# Formation energy, density and mean nearest-neighbour distance for a set of crystals that contain magnesium

For 8 crystals that contain magnesium, the formation energy, density and mean nearest-neighbour distance below were computed with SevenNet-l3i5 using SevenNet 0.13.0. The mean atomic mass follows directly from the formula.

<table>
<tr><th>crystal</th><th>mean atomic mass (u)</th><th>formation energy (eV/atom)</th><th>density (g/cm³)</th><th>mean nearest-neighbour distance (Å)</th></tr>
<tr><td>Mg2BiSb3O12 (Cmm2)</td><td>45.27</td><td>-1.62</td><td>6.23</td><td>2.026</td></tr>
<tr><td>MgZnCu (Imma)</td><td>51.08</td><td>-0.20</td><td>5.50</td><td>2.667</td></tr>
<tr><td>Mg3Ru2 (P4_132)</td><td>55.01</td><td>-0.11</td><td>5.42</td><td>2.723</td></tr>
<tr><td>MgZnO2 (C2/m)</td><td>30.42</td><td>-2.00</td><td>5.09</td><td>2.136</td></tr>
<tr><td>Mg2ZnGeO4 (P4mm)</td><td>31.33</td><td>-1.82</td><td>4.24</td><td>2.100</td></tr>
<tr><td>MgZnSe2 (P6_3mc)</td><td>61.91</td><td>-0.97</td><td>4.05</td><td>2.514</td></tr>
<tr><td>Mg3ZnO4 (Cm)</td><td>25.29</td><td>-2.33</td><td>3.42</td><td>1.992</td></tr>
<tr><td>Mg2SiO4 (I-42d)</td><td>20.10</td><td>-2.77</td><td>2.87</td><td>1.750</td></tr>
</table>

Broadly, mean nearest-neighbour distance and formation energy rise together, so a larger mean nearest-neighbour distance usually means a higher formation energy. The trend fails for MgZnO2 against Mg2BiSb3O12. With the larger mean nearest-neighbour distance (2.136 Å against 2.026 Å), MgZnO2 has the lower formation energy (-2.00 eV/atom against -1.62 eV/atom). Of all entries, Mg3Ru2 has the largest mean nearest-neighbour distance, at 2.723 Å, while Mg2SiO4 has the smallest, at 1.750 Å.